Calculated minimum direct gap, surface energy and ionisation energy of films with (110) faces

For 13 films with (110) faces, the minimum direct gap, surface energy and ionisation energy were computed with r2SCAN in the unnamed plane-wave code, and the results appear in the table.

| crystal | crystal structure | film | minimum direct gap (eV) | surface energy (J/m²) | ionisation energy (eV) |
|---|---|---|---|---|---|
| HfO2(110) | Pca2_1 | 3.6 Å | 4.81 | 1.347 | 6.65 |
| Cs4TlCl5(110) | I4 | 15.1 Å | 4.59 | 0.172 | 5.17 |
| HC2N3(110) | Cmc2_1 | 7.7 Å | 3.69 | 0.316 | 6.82 |
| Sr2SnO4(110) | Cmce | 13.0 Å | 3.00 | 1.297 | 5.45 |
| SiS2(110) | I-42d | 11.7 Å | 2.86 | 0.667 | 7.03 |
| MgZn4O5(110) | I4/mmm | 6.4 Å | 2.30 | 0.891 | 5.07 |
| GaN(110) | zinc blende | 6.4 Å | 2.11 | 1.997 | 5.96 |
| CdSe(110) | zinc blende | 8.8 Å | 1.79 | 0.356 | 6.00 |
| Cu2SiS3(110) | Cmc2_1 | 10.9 Å | 1.69 | 0.452 | 5.46 |
| CdSiP2(110) | I-42d | 14.0 Å | 1.42 | 0.812 | 5.68 |
| SnSeS(110) | Imma | 8.0 Å | 1.00 | 0.327 | 6.05 |
| GaAlAs2(110) | I-42d | 6.0 Å | 0.75 | 0.842 | 5.46 |
| Na3Bi(110) | Fm-3m | 10.8 Å | 0.21 | 0.374 | 3.32 |

The minimum direct gaps did not follow the surface energies in any evident way. The surface energy ranged from 0.172 J/m² for Cs4TlCl5(110) to 1.997 J/m² for GaN(110). The 3 crystals that contain oxygen had a mean surface energy of 1.178 J/m², the rest one of 0.632 J/m².